The entries in the table are the mean nearest-neighbour distance and density of states near the Fermi level of 8 crystals that contain tungsten, computed with PBEsol in the unnamed code.

| crystal | mean nearest-neighbour distance (Å) | DOS within 0.2 eV of the Fermi level (states/eV per atom) |
|---|---|---|
| WMo4C5 (Amm2) | 2.180 | 0.2 |
| TiW7 (P-4m2) | 2.582 | 0.7 |
| Ta2WC3 (Immm) | 2.196 | 0.4 |
| WSiC2 (P6_3mc) | 1.927 | 0.4 |
| RuW (R-3m) | 2.736 | 0.9 |
| WMo2 (Cmcm) | 2.716 | 0.6 |
| WMo (Pmm2) | 2.719 | 0.5 |
| NbWO5 (I4mm) | 1.868 | 0.3 |

Crystals with a higher density of states near the Fermi level tend to have a larger mean nearest-neighbour distance as well, although the trend is not without exceptions. TiW7 and WMo go against this trend. TiW7 has the higher density of states near the Fermi level of the two (0.7 states/eV per atom against 0.5 states/eV per atom), yet its mean nearest-neighbour distance, 2.582 Å, is smaller than that of WMo, 2.719 Å. The density of states near the Fermi level ranges from 0.2 states/eV per atom for WMo4C5 to 0.9 states/eV per atom for RuW. Taking the 3 crystals that contain carbon as one group and the rest as another, the mean density of states near the Fermi level comes to 0.3 states/eV per atom and 0.6 states/eV per atom.